**Crystals with the fcc structure: computed lattice parameter a and bulk modulus**

The following table holds the lattice parameter a and bulk modulus of 7 crystals with the fcc structure. All values come from calculations with SevenNet-l3i5 in SevenNet 0.13.0.

<table>
<tr><th>crystal</th><th>a (Å)</th><th>bulk modulus (GPa)</th></tr>
<tr><td>Tc</td><td>3.88</td><td>294.4</td></tr>
<tr><td>Pd</td><td>3.95</td><td>166.2</td></tr>
<tr><td>Fe</td><td>3.49</td><td>122.9</td></tr>
<tr><td>Co</td><td>3.52</td><td>99.5</td></tr>
<tr><td>Al</td><td>4.04</td><td>75.9</td></tr>
<tr><td>Th</td><td>5.05</td><td>57.3</td></tr>
<tr><td>Mg</td><td>4.51</td><td>35.7</td></tr>
</table>

The largest value of the lattice parameter a belongs to Th (5.05 Å) and the smallest to Fe (3.49 Å). In most cases a higher bulk modulus comes with a smaller lattice parameter a. Tc departs from this tendency. Its bulk modulus is higher than that of Fe (294.4 GPa against 122.9 GPa), but its lattice parameter a is larger (3.88 Å against 3.49 Å).